## Crystals of space group Pm that contain sulfur with their computed lattice parameter a, bulk modulus and band gap

Listed are 10 crystals of space group Pm that contain sulfur together with their lattice parameter a, bulk modulus and band gap. The numbers come from calculations with PBE, run in the unnamed plane-wave code. The mean atomic mass in the table is taken from the formula, not from the calculations.

| crystal | a (Å) | bulk modulus (GPa) | mean atomic mass (u) | band gap (eV) |
|---|---|---|---|---|
| Sb4Te4SeS | 7.34 | 13.29 | 110.8 | 0.33 |
| CdHg5S6 | 7.32 | 50.81 | 109.0 | 0.00 |
| Zr2As3PS12 | 7.15 | 15.09 | 45.7 | 0.94 |
| ZrAsPS6 | 7.14 | 16.92 | 43.3 | 1.18 |
| Zr2AsP3S12 | 6.91 | 18.94 | 40.8 | 1.28 |
| Mg2ZnCdS4 | 6.57 | 57.33 | 44.3 | 2.19 |
| MgZnCd2S3O | 6.45 | 45.05 | 53.3 | 0.70 |
| MgZnCd2SO3 | 6.22 | 77.33 | 49.3 | 0.00 |
| Ge3SnTe2S2 | 6.08 | 21.51 | 82.0 | 0.65 |
| ZnCd3Se3S | 6.02 | 49.20 | 83.9 | 0.67 |

There is a general tendency for a larger band gap to go with a lower mean atomic mass. Do not expect it to hold for every pair. There are exceptions, ZnCd3Se3S among them. Its band gap (0.67 eV) is larger than that of MgZnCd2SO3 (0.00 eV), while its mean atomic mass (83.9 u) is higher than that of MgZnCd2SO3 (49.3 u). Band gaps calculated with PBE are usually smaller than measured ones.